### Calculated density of states near the Fermi level, change in volume per atom and distance to the site's neighbours of point defects in crystals that contain vanadium

The table below lists the density of states near the Fermi level, change in volume per atom and distance to the site's neighbours of 6 point defects in crystals that contain vanadium, all calculated with LAK in VASP 6.6.1.

```
crystal   crystal structure    defect  DOS within 0.4 eV of the Fermi level (states/eV per atom)  change in volume (%)  mean distance to neighbours (Å)
ZrV2            cubic Laves    25% Ti                                                        1.8                 −2.49                           3.0544
V3Sn                  Pm-3n  16.7% Mo                                                        1.0                  1.28                           2.9179
V3Ge                  Pm-3n  16.7% Mo                                                        1.0                  2.06                           2.8080
V2Co3Si4              P-3m1  16.7% Pd                                                        0.5                  3.41                           2.5072
Ti3VC2N2                R3m   12.5% S                                                        0.4                  3.24                           2.3559
VB2                  P6/mmm     25% W                                                        0.4                  2.99                           2.3428
```

Here density of states near the Fermi level and distance to the site's neighbours go hand in hand. Where the density of states near the Fermi level is higher, the distance to the site's neighbours is usually larger too.